Gap between filled and empty levels and maximum atomic spin moment for a set of point defects in crystals that contain sulfur

Listed are 13 point defects in crystals that contain sulfur together with their gap between filled and empty levels and maximum atomic spin moment. The numbers come from calculations with r2SCAN+rVV10, run in the unnamed plane-wave code. The geometries used here come from an earlier relaxation with r2SCAN, not with the method that produced the tabulated values.

```
crystal       crystal structure                              defect  gap between filled and empty levels (eV)  max. spin moment of an atom (μB)
Cu2ZnSnS4                 I-42m          Fe-doped, cell of 32 atoms                                     0.000                             3.586
CrAl3Cd2S8                 R-3m    N interstitial, cell of 29 atoms                                     1.239                             2.708
KAuS                       Cmcm           P-doped, cell of 24 atoms                                     0.667                             0.295
NaCrS2                     R-3m           I-doped, cell of 28 atoms                                     0.000                             2.996
Na2H6SeSO10                  P1          Hg-doped, cell of 40 atoms                                     0.557                             0.262
MgZnCd2TeS3                  Pm          Tl-doped, cell of 32 atoms                                     0.038                             0.163
InAg2BiS4                Pmn2_1          Sn-doped, cell of 32 atoms                                     0.000                             0.120
CsCrS2                     R-3m          Br-doped, cell of 28 atoms                                     0.071                             3.053
InBi2SbTe4S2                  –   Mg-doped, sheet, cell of 20 atoms                                     0.000                             0.095
CoCu2SnS4                 I-42m          Fe-doped, cell of 32 atoms                                     0.240                             3.197
In2S3                      R-3c          Fe-doped, cell of 40 atoms                                     1.026                             3.865
KBiS2                      R-3m  Bi-on-S antisite, cell of 28 atoms                                     0.000                             0.244
MnS                       I-4m2    S interstitial, cell of 33 atoms                                     0.000                             4.184
```

In this table the gap between filled and empty levels and the maximum atomic spin moment show no clear relation to each other. For the 3 entries that contain bismuth, the gap between filled and empty levels averages 0.000 eV. For all other entries the average is 0.384 eV.